The following 6 point defects in crystals that contain iron are listed with their substitution energy and distance to the site's neighbours, as calculated in UPET 0.3.1 with PET-OMat-S.

```
crystal  crystal structure                      defect  substitution energy (eV)  mean distance to neighbours (Å)
TiFeSb        half-Heusler  Zr-doped, cell of 24 atoms                     −0.04                             2.63
Ta3Fe                Fm-3m   V-doped, cell of 32 atoms                      0.20                             2.72
Fe                     hcp  Zn-doped, cell of 36 atoms                      0.72                             2.51
Fe3Si                Fm-3m  Ge-doped, cell of 32 atoms                      0.90                             2.45
AlFe3                Fm-3m  Zn-doped, cell of 32 atoms                      1.02                             2.48
FePd3           Cu3Au type  Ru-doped, cell of 32 atoms                      1.27                             2.76
```

In this table, substitution energy does not follow distance to the site's neighbours in any clear way. Of the crystals listed, Ru-doped FePd3 has the largest distance to the site's neighbours and Ge-doped Fe3Si the smallest.

The energies given are for neutral defects, with the pure elements as the source and sink of exchanged atoms.